## Lattice parameter a and effective hole mass of selected crystals of space group Cmm2 that contain selenium

The lattice parameter a and effective hole mass of 13 crystals of space group Cmm2 that contain selenium were determined by PBEsol calculations in VASP and are presented below.

```
crystal       a (Å)  hole mass (mₑ)
ZnCd3Se2S2    8.231             0.2
Mg3Zn3Cd2Se8  8.269             0.3
NbCu3Se2S2    7.662             0.6
Zn3CdSe2S2    7.915             0.3
ZnCd3Te2Se2   8.720             0.1
TaAg3Te2Se2   8.511             0.5
MgZn3Se2S2    7.852             0.4
ZnIn2Se2S2    7.878             0.3
Mg2ZnCdSe2S2  8.143             0.4
Li3TaTe2Se2   8.633             1.1
Na2Cd3Se2S2   8.594             0.4
Zn3PbSe2S2    7.792             0.7
TaAu3Te2Se2   8.424             0.3
```

Among the crystals considered, ZnCd3Te2Se2 has the largest lattice parameter a (8.720 Å), while NbCu3Se2S2 has the smallest (7.662 Å). No consistent trend connects the effective hole mass with the lattice parameter a in the present data. The mean lattice parameter a is 8.572 Å for the 4 crystals that contain tellurium and 8.037 Å for all others.